**Computed volume per atom and formation energy for a set of crystals of space group R3m**

Using LDA as implemented in CP2K, we computed the volume per atom and formation energy of 10 crystals of space group R3m, and the table shows them side by side. Not all of these crystals are known to be makeable. Calculations like these cannot settle that, and some of the crystals exist only on paper.

| crystal | volume per atom (Å³) | formation energy (eV/atom) |
|---|---|---|
| HgCdSe2 | 27.8 | −0.36 |
| Ga4In4Bi3SbAs4 | 28.7 | −0.11 |
| Al8SbP7 | 20.9 | −0.55 |
| AlIn3Sb3As | 30.7 | −0.15 |
| Cd2SnPb2Se5 | 24.7 | −0.46 |
| Si7Ge2C5 | 12.8 | 0.09 |
| In7AsP6 | 25.3 | −0.22 |
| InSb3Se6 | 25.2 | −0.30 |
| SnPbAs2 | 31.7 | 0.08 |
| AlAsPN | 16.0 | −0.09 |

Si7Ge2C5 has the smallest volume per atom in the set, 12.8 Å³, while that of SnPbAs2 is the largest, at 31.7 Å³. No clear link between volume per atom and formation energy emerges from these rows.